### Crystals that contain calcium, calculated volume per atom and density

Calculated values (r2SCAN, the unnamed code) of the volume per atom and density for 10 crystals that contain calcium follow. Mean atomic mass comes from the formula alone, not from the calculations.

```
crystal,mean atomic mass (u),volume per atom (Å³),density (g/cm³)
SrCaTa2O6 (I-42m),59,12.72,7.65
CaHgO2 (R-3m),68,17.24,6.57
CaGePb (half-Heusler),107,30.35,5.83
CaSn3Se3S (Pm-3m),83,26.38,5.23
CaSbO3 (cubic perovskite),42,14.17,4.92
Ca3NbO4 (Pm-3m),35,12.69,4.53
Ca2AsH3O6 (P-62m),21,10.85,3.24
CaMg2N2 (P-3m1),23,13.07,2.97
CaO2 (fluorite),24,13.67,2.92
CaS2 (I4/mmm),35,24.27,2.38
```

Of all entries, CaGePb has the largest volume per atom, at 30.35 Å³, and Ca2AsH3O6 the smallest, at 10.85 Å³. Mean atomic mass and volume per atom tend to rise together in this table. The tendency fails for SrCaTa2O6 and CaS2. Although SrCaTa2O6 has the higher mean atomic mass (59 u against 35 u), its volume per atom is smaller (12.72 Å³ against 24.27 Å³). Mean volume per atom: 13.56 Å³ for the 6 crystals that contain oxygen, 23.52 Å³ for the rest. Some of these crystals exist only on paper. Calculations of this kind cannot tell which ones can be made.